**Calculated defect formation energy and outward shift of the neighbours for point defects in crystals that contain selenium**

For 10 point defects in crystals that contain selenium, we calculated the defect formation energy and outward shift of the neighbours with PET-OMat-S, running UPET 0.3.1. Here is what came out.

| crystal | crystal structure | defect | defect formation energy (eV) | mean outward shift of neighbours (Å) |
|---|---|---|---|---|
| CdHgTeSe | R3m | Hg vacancy, cell of 27 atoms | 1.82 | -0.1 |
| AlCuSiSe4 | I-4 | Al vacancy, cell of 34 atoms | 3.53 | -0.4 |
| Cd4SeS3 | P3m1 | S vacancy (site 3 of 3), cell of 31 atoms | 2.71 | -0.2 |
| BiSb3Te3Se3 | – | Se-on-Sb antisite (next to 1 Se and 5 Te), sheet, cell of 20 atoms | 1.16 | 0.1 |
| MnSe | R-3m | Mn vacancy, cell of 27 atoms | -1.16 | 0.1 |
| Cd4Se3S | P3m1 | Cd vacancy (site 3 of 4), cell of 31 atoms | 3.04 | -0.1 |
| CuRh2Se4 | spinel | Rh vacancy, cell of 27 atoms | 2.35 | 0.0 |
| Mg2Cd3Hg3Se8 | P222 | Hg vacancy (site 1 of 2), cell of 31 atoms | 2.29 | -0.2 |
| Mg2Zn3Te4Se | R3m | Mg vacancy (next to 4 Te), cell of 29 atoms | 3.02 | -0.3 |
| Zn4TeSe3 | P-43m | Te-on-Se antisite, cell of 32 atoms | 0.52 | 0.1 |

On the whole, the defect formation energy goes down as the outward shift of the neighbours goes up, although some crystals may not fit the trend. The trend does not hold for the Cd vacancy in Cd4Se3S compared with the S vacancy in Cd4SeS3. With -0.1 Å against -0.2 Å, the Cd vacancy in Cd4Se3S has the larger outward shift of the neighbours, but its defect formation energy of 3.04 eV is higher than that of the S vacancy in Cd4SeS3, which is 2.71 eV. The defect formation energy ranges from -1.16 eV for the Mn vacancy in MnSe up to 3.53 eV for the Al vacancy in AlCuSiSe4. All defects here are neutral. Their energies refer to atoms exchanged with the pure elements.